For 14 point defects in crystals that contain mercury, the outward shift of the neighbours, defect formation energy and maximum shift of a host atom were calculated with VASP at the PBE level. The results are given in the table.

```
crystal     crystal structure                                                                        defect  mean outward shift of neighbours (Å)  defect formation energy (eV)  max. shift of a host atom (Å)
MgHgF4                   Cmmm  Hg-on-Mg antisite, −0.8% biaxial strain in the (100) plane, cell of 24 atoms                                 0.242                           6.6                            0.5
TaHgO3       cubic perovskite                                                   O vacancy, cell of 39 atoms                                 0.124                           3.5                            0.5
ZnGa4HgS8                  C2                                     S vacancy (site 1 of 4), cell of 27 atoms                                -0.060                           2.5                            0.6
Li2HgI4                 P-42m                                                  Hg vacancy, cell of 27 atoms                                -0.485                           2.3                            0.8
ZnHg2S3                  P3m1                                    Hg vacancy (site 1 of 2), cell of 23 atoms                                -0.144                           2.2                            0.2
Zn2Hg2SeS3               Pmm2                                     S vacancy (site 2 of 2), cell of 31 atoms                                -0.069                           1.3                            0.7
ZnHgS2                   P3m1                             Hg-on-Zn antisite (site 2 of 3), cell of 36 atoms                                 0.179                           1.2                            0.2
Ag5HgSbO6               P-31c                                    Ag vacancy (3-fold site), cell of 25 atoms                                 0.040                           0.9                            0.2
Zr4CuHg                P4/mmm                                           Zr-on-Hg antisite, cell of 24 atoms                                -0.004                           0.7                            0.0
Hg                     P6/mmm                                   Hg vacancy (14-fold site), cell of 26 atoms                                -0.034                           0.1                            0.1
MnHg                CsCl type                                           Mn-on-Hg antisite, cell of 32 atoms                                -0.078                           0.0                            0.1
Hg2SeS                   P3m1                                            Se-on-S antisite, cell of 36 atoms                                 0.086                          -0.2                            0.1
CdHgTeSe                  R3m                                           Se-on-Te antisite, cell of 28 atoms                                -0.121                          -0.2                            0.1
CdHgAsI                   R3m                                            I-on-Hg antisite, cell of 28 atoms                                 0.481                          -0.2                            0.5
```

Among the crystals listed, the outward shift of the neighbours is largest for the I-on-Hg antisite in CdHgAsI, at 0.481 Å, and smallest for the Hg vacancy in Li2HgI4, at -0.485 Å. Within this table, the outward shift of the neighbours shows no recognisable trend with the maximum shift of a host atom.

The defects are treated as neutral, and their energies refer to atoms exchanged with the pure elements.